# Films that contain cadmium: calculated mean nearest-neighbour distance, ionisation energy and band gap

For 18 films that contain cadmium, mean nearest-neighbour distance, ionisation energy and band gap were computed using PBE in the unnamed plane-wave code, and the results are collected below.

```json
[
  {"crystal": "CdSO4(100)", "crystal structure": "Pmn2_1", "film": "13.1 Å", "mean nearest-neighbour distance (Å)": 1.62, "ionisation energy (eV)": 7.6, "band gap (eV)": 2.78},
  {"crystal": "ZnCd3Te2Se2(11-20)", "crystal structure": "P3m1", "film": "4.4 Å", "mean nearest-neighbour distance (Å)": 2.60, "ionisation energy (eV)": 5.7, "band gap (eV)": 2.26},
  {"crystal": "Cd2TeSe(11-20)", "crystal structure": "R3m", "film": "4.5 Å", "mean nearest-neighbour distance (Å)": 2.65, "ionisation energy (eV)": 5.6, "band gap (eV)": 1.91},
  {"crystal": "CdHgSeS(11-20)", "crystal structure": "P3m1", "film": "4.3 Å", "mean nearest-neighbour distance (Å)": 2.51, "ionisation energy (eV)": 5.8, "band gap (eV)": 1.80},
  {"crystal": "Cd4SeS3(11-20)", "crystal structure": "P3m1", "film": "8.5 Å", "mean nearest-neighbour distance (Å)": 2.52, "ionisation energy (eV)": 6.0, "band gap (eV)": 1.75},
  {"crystal": "CdS(11-20)", "crystal structure": "wurtzite", "film": "12.6 Å", "mean nearest-neighbour distance (Å)": 2.52, "ionisation energy (eV)": 6.1, "band gap (eV)": 1.62},
  {"crystal": "CdSn2O3(100)", "crystal structure": "C2/m", "film": "9.1 Å", "mean nearest-neighbour distance (Å)": 2.16, "ionisation energy (eV)": 4.5, "band gap (eV)": 1.54},
  {"crystal": "ZnCd2Se2S(100)", "crystal structure": "I-4m2", "film": "8.4 Å", "mean nearest-neighbour distance (Å)": 2.48, "ionisation energy (eV)": 5.7, "band gap (eV)": 1.49},
  {"crystal": "Cd2Hg3Te3Se2(010)", "crystal structure": "Cm", "film": "4.6 Å", "mean nearest-neighbour distance (Å)": 2.68, "ionisation energy (eV)": 5.3, "band gap (eV)": 1.46},
  {"crystal": "ZnCdTeSe(11-20)", "crystal structure": "R3m", "film": "15.3 Å", "mean nearest-neighbour distance (Å)": 2.56, "ionisation energy (eV)": 5.4, "band gap (eV)": 1.13},
  {"crystal": "MgCd2O3(11-20)", "crystal structure": "P3m1", "film": "7.0 Å", "mean nearest-neighbour distance (Å)": 2.04, "ionisation energy (eV)": 5.6, "band gap (eV)": 1.10},
  {"crystal": "Cd2HgTe2Se(010)", "crystal structure": "Imm2", "film": "6.9 Å", "mean nearest-neighbour distance (Å)": 2.74, "ionisation energy (eV)": 5.2, "band gap (eV)": 1.05},
  {"crystal": "MgZnCdO3(11-20)", "crystal structure": "P3m1", "film": "6.3 Å", "mean nearest-neighbour distance (Å)": 1.98, "ionisation energy (eV)": 5.2, "band gap (eV)": 0.99},
  {"crystal": "Cd2Hg2Te3Se(11-20)", "crystal structure": "R3m", "film": "9.3 Å", "mean nearest-neighbour distance (Å)": 2.74, "ionisation energy (eV)": 5.2, "band gap (eV)": 0.91},
  {"crystal": "HgCdSe2(100)", "crystal structure": "Pmn2_1", "film": "11.0 Å", "mean nearest-neighbour distance (Å)": 2.65, "ionisation energy (eV)": 5.6, "band gap (eV)": 0.89},
  {"crystal": "Li4CdP2(11-20)", "crystal structure": "R-3m", "film": "10.9 Å", "mean nearest-neighbour distance (Å)": 2.45, "ionisation energy (eV)": 4.3, "band gap (eV)": 0.87},
  {"crystal": "CdHgTeSe(11-20)", "crystal structure": "P3m1", "film": "11.4 Å", "mean nearest-neighbour distance (Å)": 2.71, "ionisation energy (eV)": 5.2, "band gap (eV)": 0.84},
  {"crystal": "Ca2Zn3CdSb4(10-11)", "crystal structure": "–", "film": "14 Å, Cd at the surface", "mean nearest-neighbour distance (Å)": 2.79, "ionisation energy (eV)": 3.9, "band gap (eV)": 0.40}
]
```

Broadly, where the band gap is larger, the ionisation energy is higher too. CdSn2O3(100) and HgCdSe2(100) go against this: CdSn2O3(100) has the larger band gap (1.54 eV against 0.89 eV), yet its ionisation energy is lower, 4.5 eV against 5.6 eV. Averaged over the 5 crystals that contain sulfur, the ionisation energy is 6.2 eV, against 5.1 eV for the rest.